Values of density and mean nearest-neighbour distance for crystals of three elements

We calculated the density and mean nearest-neighbour distance of 15 crystals of three elements with PBE, using VASP, and collected the results in this table. The mean atomic mass is taken from the formula rather than from the calculations. Calculated with PBE, volumes typically come out a bit larger than measured values, so the densities are a bit too low.

\begin{tabular}{lrrrr}
\hline
crystal & structure & density (g/cm³) & mean atomic mass (u) & mean nearest-neighbour distance (Å) \\
\hline
LiBO2 & I-42d & 2.82 & 12.4 & 1.6129 \\
Be5CdO6 & Cm & 4.17 & 21.1 & 1.6782 \\
KAsO3 & Fd-3m & 4.24 & 32.4 & 2.0340 \\
MnGeN2 & P3m1 & 5.72 & 38.9 & 1.9195 \\
TiMoSi4 & Cmme & 5.10 & 42.7 & 2.6294 \\
TaAlO4 & P2/c & 7.28 & 45.3 & 1.9173 \\
TaHO3 & R-3c & 8.35 & 46.0 & 1.5792 \\
Nb3Mo5N8 & Cm & 8.70 & 54.4 & 2.1848 \\
CaPd2As2 & I4/mmm & 6.87 & 80.6 & 2.6795 \\
Ga5Sb2As3 & Imm2 & 5.19 & 81.7 & 2.5240 \\
ZnIn2Se4 & I-4 & 5.10 & 87.3 & 2.5433 \\
In3SbP2 & I-4m2 & 4.93 & 88.0 & 2.6507 \\
Nb2WMo & Pmm2 & 11.44 & 116.4 & 2.7749 \\
NiAg2Hg & C2/m & 11.61 & 118.8 & 2.7321 \\
CuAu2Sn3 & C2/m & 10.09 & 135.6 & 2.7380 \\
\hline
\end{tabular}

Crystals with a higher mean atomic mass tend to have a larger mean nearest-neighbour distance as well. Compare TaHO3 with KAsO3. Although the mean atomic mass of TaHO3 is higher (46.0 u against 32.4 u), its mean nearest-neighbour distance is smaller, at 1.5792 Å against 2.0340 Å.